This table covers 6 single layers. For each crystal it gives electron affinity, band gap and ionisation energy, as calculated with PBE+D3 in Quantum ESPRESSO 7.5. These calculations start from structures relaxed with PBEsol.

| crystal | electron affinity (eV) | band gap (eV) | ionisation energy (eV) |
|---|---|---|---|
| As2Se3 | 4.0 | 1.373 | 5.3 |
| InS | 3.7 | 2.076 | 5.7 |
| In2TeS | 3.6 | 1.658 | 5.2 |
| As2O3 | 1.7 | 4.335 | 6.0 |
| As2S3 | 3.7 | 1.942 | 5.7 |
| InTe | 3.7 | 1.288 | 5.0 |

In most pairs of crystals, the one with the larger band gap also has the higher ionisation energy. Compare In2TeS with As2Se3. The band gap of In2TeS is larger: 1.658 eV against 1.373 eV. The ionisation energy of In2TeS is lower: 5.2 eV against 5.3 eV. Averaged over the 3 crystals that contain indium, the ionisation energy is 5.3 eV. Averaged over the others, it is 5.7 eV.